For 11 crystals that contain carbon, the mean nearest-neighbour distance and formation energy were calculated with PET-MAD-S 1.6 using UPET, and the results are collected in the following table. As for the mean atomic mass, it follows from the formula rather than from the calculations.

```
crystal      structure  mean atomic mass (u)  mean nearest-neighbour distance (Å)  formation energy (eV/atom)
LaYCF             P3m1                 64.71                               2.5551                       -1.75
Ti4ZnGeC2        P-6m2                 44.19                               2.2749                       -0.81
Hf4TiC5           C2/m                 82.19                               2.2677                       -1.09
Zn3Cd3Se2C2       Cmm2                 71.53                               2.2529                        0.25
ZrTa2C3           C2/m                 81.53                               2.2502                       -0.86
Hf3Ti2NbC6        C2/m                 66.35                               2.2359                       -1.03
Ta3Nb2C5          C2/m                 78.87                               2.2186                       -0.72
Ta2MoC3           C2/m                 82.31                               2.1843                       -0.48
TaVC2             R-3m                 63.98                               2.1422                       -0.65
HfMoC2           P-4m2                 74.62                               2.0578                       -0.09
Si2GeC          Pmc2_1                 35.20                               2.0318                        0.18
```

A tendency can be seen for the mean nearest-neighbour distance to be smaller in crystals whose formation energy is higher. Zn3Cd3Se2C2 and TaVC2 run against this tendency: the formation energy of Zn3Cd3Se2C2 is higher (0.25 eV/atom against -0.65 eV/atom), yet its mean nearest-neighbour distance is larger (2.2529 Å against 2.1422 Å). The formation energy spans from -1.75 eV/atom for LaYCF up to 0.25 eV/atom for Zn3Cd3Se2C2.